**Volume per atom, Poisson's ratio and minimum optical phonon frequency of crystals of space group P3m1**

Calculations with MACE-MPA-0 in MACE were carried out for 6 crystals of space group P3m1, and the resulting volume per atom, Poisson's ratio and minimum optical phonon frequency are tabulated below.

```
crystal      volume per atom (Å³)  Poisson's ratio  min. optical phonon at Γ (cm⁻¹)
Ge2Sn2Pb3C3                 22.15             0.40                            11.65
SrZnAl2As                   23.54             0.40                            54.75
HfNbWC3                     11.34             0.28                            61.82
YScGaN3                     11.89             0.30                            63.06
Co2BrN                      13.63             0.29                            84.57
ZrHfNb2N4                   11.31             0.27                           108.19
```

The largest volume per atom in the table is found for SrZnAl2As (23.54 Å³), the smallest for ZrHfNb2N4 (11.31 Å³). The volume per atom mostly increases along with the Poisson's ratio. This does not hold for YScGaN3 and Co2BrN. The Poisson's ratio of YScGaN3 is higher, 0.30 against 0.29, while its volume per atom is smaller, 11.89 Å³ against 13.63 Å³. The mean volume per atom is 12.28 Å³ for the 3 crystals that contain nitrogen and 19.01 Å³ for all others in the table.